## Outward shift of the neighbours and maximum shift of a host atom of point defects in crystals that contain silicon, computed values

Listed here are 19 point defects in crystals that contain silicon together with their outward shift of the neighbours and maximum shift of a host atom, which were computed with Tersoff using LAMMPS.

```
crystal  crystal structure                                                                                        defect  mean outward shift of neighbours (Å)  max. shift of a host atom (Å)
SiC                    R3m                                                    Si vacancy (site 4 of 5), cell of 39 atoms                                  0.33                          0.380
Si5Ge                 C2/m                                                    Si vacancy (site 3 of 5), cell of 23 atoms                                  0.17                          0.814
Si5Ge3                Amm2                                                    Si vacancy (site 2 of 4), cell of 31 atoms                                  0.15                          0.210
Si3Ge5                 R3m                                                    Si vacancy (site 2 of 3), cell of 31 atoms                                  0.13                          0.150
Si2Ge                 P3m1                                                    Si vacancy (site 8 of 8), cell of 47 atoms                                  0.11                          0.136
SiGe7                   Cm                                                    Ge vacancy (site 5 of 7), cell of 31 atoms                                  0.09                          0.120
SiGe                  Imm2                                                           Ge-on-Si antisite, cell of 32 atoms                                  0.03                          0.041
Si9Ge                  R3m                                             Ge-on-Si antisite (site 7 of 9), cell of 40 atoms                                  0.03                          0.038
Si3C                 P-4m2                                                   Si vacancy (next to 4 Si), cell of 31 atoms                                  0.00                          0.100
SiGe11                P3m1                                            Si-on-Ge antisite (site 8 of 11), cell of 48 atoms                                 -0.03                          0.036
SiGe5                   Cm  Si-on-Ge antisite (site 3 of 5), +1.5% biaxial strain in the (11-20) plane, cell of 24 atoms                                 -0.03                          0.035
SiGe2                 P3m1                                             Si-on-Ge antisite (site 3 of 8), cell of 36 atoms                                 -0.03                          0.033
SiGe3                  R3m                                   Si-on-Ge antisite (next to 3 Ge and 1 Si), cell of 28 atoms                                 -0.03                          0.034
Si9C                   R3m                                                    Si vacancy (site 3 of 9), cell of 39 atoms                                 -0.04                          0.076
Si5C3                P-43m                                             C-on-Si antisite (next to 4 Si), cell of 32 atoms                                 -0.26                          0.261
SiO2                  Ima2                                                     O vacancy (site 3 of 3), cell of 35 atoms                                 -0.31                          0.372
Si3Ge                  R-3                                                                  Si vacancy, cell of 31 atoms                                 -0.38                          1.122
Si7C                  Amm2                                                    Si vacancy (site 2 of 5), cell of 31 atoms                                 -0.50                          1.694
Si3Ge2                Imm2                                          Si vacancy (next to 1 Ge and 3 Si), cell of 29 atoms                                 -0.58                          2.407
```

The values give no clear sign that the maximum shift of a host atom depends on the outward shift of the neighbours here. Among the entries, the Si vacancy in Si3Ge2 has the largest maximum shift of a host atom at 2.407 Å, while the Si-on-Ge antisite in SiGe2 has the smallest, at 0.033 Å.